### Table of band gap, electron affinity and ionisation energy for films that contain hydrogen

For 10 films that contain hydrogen, band gap, electron affinity and ionisation energy were calculated with PBEsol in ABINIT 10.8.3 and are tabulated below.

```
crystal         crystal structure                    film  band gap (eV)  electron affinity (eV)  ionisation energy (eV)
BaSrH2Cl2(100)                  –  9 Å, Sr at the surface           3.85                    1.69                    5.54
CaH2(010)                    Pnma                   5.3 Å           3.16                    1.15                    4.31
AlH3(010)                    Pnnm                  11.0 Å           2.73                    3.46                    6.19
Sr2MgH6(10-10)                  –   9 Å, H at the surface           1.54                    1.25                    2.79
BaPbH2Cl2(100)                  –  9 Å, Pb at the surface           2.10                    2.86                    4.96
AlHO2(010)                   Pnma                   5.7 Å           4.42                    2.82                    7.24
RbH(110)                rock salt                   6.3 Å           1.91                    1.15                    3.06
BaCaH2Cl2(100)                  –  9 Å, Ca at the surface           3.76                    2.16                    5.92
BaHCl(100)                      –  9 Å, Ba at the surface           3.50                    1.30                    4.81
BaH2(001)                    Pnma                  11.6 Å           2.41                    1.24                    3.65
```

AlHO2(010) shows the highest ionisation energy here (7.24 eV), while Sr2MgH6(10-10) shows the lowest (2.79 eV). A larger electron affinity mostly goes with a higher ionisation energy. One case against the tendency is Sr2MgH6(10-10) versus CaH2(010): electron affinity 1.25 eV against 1.15 eV, but ionisation energy 2.79 eV against 4.31 eV, so the ionisation energy of Sr2MgH6(10-10) is lower. Although BaPbH2Cl2(100) and AlHO2(010) nearly match in electron affinity (2.86 eV against 2.82 eV), their ionisation energies are clearly apart, 4.96 eV against 7.24 eV.